**Results for crystals of space group P3m1 that contain tellurium: volume per atom, Debye temperature, elastic constant C12 and formation energy**

This table contains volume per atom, Debye temperature, elastic constant C12 and formation energy of 11 crystals of space group P3m1 that contain tellurium. The values come from SevenNet-0 calculations run in SevenNet.

| crystal | volume per atom (Å³) | elastic Debye temperature (K) | C12 (GPa) | formation energy (eV/atom) |
|---|---|---|---|---|
| Mg6TeSe5 | 28.11 | 249 | 34 | -1.182 |
| Mg4TeSe3 | 28.68 | 236 | 32 | -1.148 |
| Zn3Te2Se | 27.57 | 196 | 37 | -0.550 |
| Zn2TeS | 24.80 | 194 | 45 | -0.575 |
| Zn2TeSe | 26.60 | 185 | 39 | -0.583 |
| CdSn2Te2Se | 29.50 | 162 | 34 | -0.369 |
| Cd6TeSe5 | 30.95 | 156 | 36 | -0.600 |
| MgCd3Te2Se2 | 32.27 | 156 | 32 | -0.689 |
| Zn5PbTe6 | 31.87 | 144 | 29 | -0.458 |
| Cd8Te4Se3S | 32.60 | 140 | 31 | -0.541 |
| NaAlTe2 | 35.49 | 114 | 15 | -0.565 |

The data show a tendency for Debye temperature to decrease as volume per atom increases: entries with a larger volume per atom mostly have a lower Debye temperature. The tendency does not hold for Mg6TeSe5 compared with Zn2TeS. With volume per atom values of 28.11 Å³ and 24.80 Å³, their Debye temperatures are 249 K and 194 K, so the Debye temperature of Mg6TeSe5 is higher. The comparison of Mg4TeSe3 with Zn2TeSe runs against the tendency too: volume per atom is 28.68 Å³ for Mg4TeSe3 and 26.60 Å³ for Zn2TeSe, so Mg4TeSe3 has the larger volume per atom, but Debye temperature is 236 K for Mg4TeSe3 and 185 K for Zn2TeSe, which makes it higher for Mg4TeSe3. The mean Debye temperature is 214 K among the 3 crystals that contain magnesium and 161 K among the rest.